# Overview of mean nearest-neighbour distance and degree of spin polarisation near the Fermi level in crystals of three elements

Values of mean nearest-neighbour distance and degree of spin polarisation near the Fermi level were calculated for 8 crystals of three elements using PBE in VASP 6.6.1 and are tabulated here.

| crystal | mean nearest-neighbour distance (Å) | degree of spin polarisation (%) |
|---|---|---|
| CoRhRu (Imm2) | 2.5825 | 19 |
| VPtSi (half-Heusler) | 2.5195 | 99 |
| Ni2ReSn (Heusler) | 2.6416 | 10 |
| Li2VS2 (P-4m2) | 2.4282 | 86 |
| Co2CuRu (P-6m2) | 2.5341 | 25 |
| MnZnBe4 (F-43m) | 2.2657 | 61 |
| Ce2SO2 (P-3m1) | 2.4867 | 98 |
| MnCoRh6 (P-6m2) | 2.6484 | 21 |

Ranked by mean nearest-neighbour distance, the crystals largely fall in the reverse order in degree of spin polarisation near the Fermi level, but the match is not exact. Compare VPtSi and MnZnBe4: the mean nearest-neighbour distance is 2.5195 Å for VPtSi and 2.2657 Å for MnZnBe4, so VPtSi has the larger mean nearest-neighbour distance. Its degree of spin polarisation near the Fermi level is nevertheless higher, at 99 % against 61 %. The largest and smallest values of mean nearest-neighbour distance are found for MnCoRh6 (2.6484 Å) and MnZnBe4 (2.2657 Å) respectively.